**Results for point defects in crystals that contain phosphorus: distance to the site's neighbours and maximum atomic spin moment**

The calculations used LDA as implemented in VASP 6.6.1. They were carried out for 7 point defects in crystals that contain phosphorus. The table gives the resulting distance to the site's neighbours and maximum atomic spin moment.

| crystal | crystal structure | defect | mean distance to neighbours (Å) | max. spin moment of an atom (μB) |
|---|---|---|---|---|
| SbPO5 | C2/c | N-doped, cell of 28 atoms | 1.622 | 0.509 |
| SrRuP2O8 | C2/m | 12.5% N | 1.650 | 0.558 |
| CsZnBP2O8 | P-1 | Ge-doped, cell of 26 atoms | 1.744 | 0.198 |
| MnNiP | P-62m | C-doped, cell of 27 atoms | 2.147 | 2.303 |
| Al3AsP2 | I-4m2 | Ti-doped, cell of 30 atoms | 2.402 | 0.679 |
| Al3As2P | P3m1 | Ti-doped, cell of 36 atoms | 2.455 | 0.693 |
| Mg3P2 | Ia-3 | Ge-doped, cell of 40 atoms | 2.626 | 0.207 |

C-doped MnNiP has the largest maximum atomic spin moment of the table, 2.303 μB. Ge-doped CsZnBP2O8 has the smallest, 0.198 μB. The maximum atomic spin moments and the distances to the site's neighbours of these crystals appear unrelated.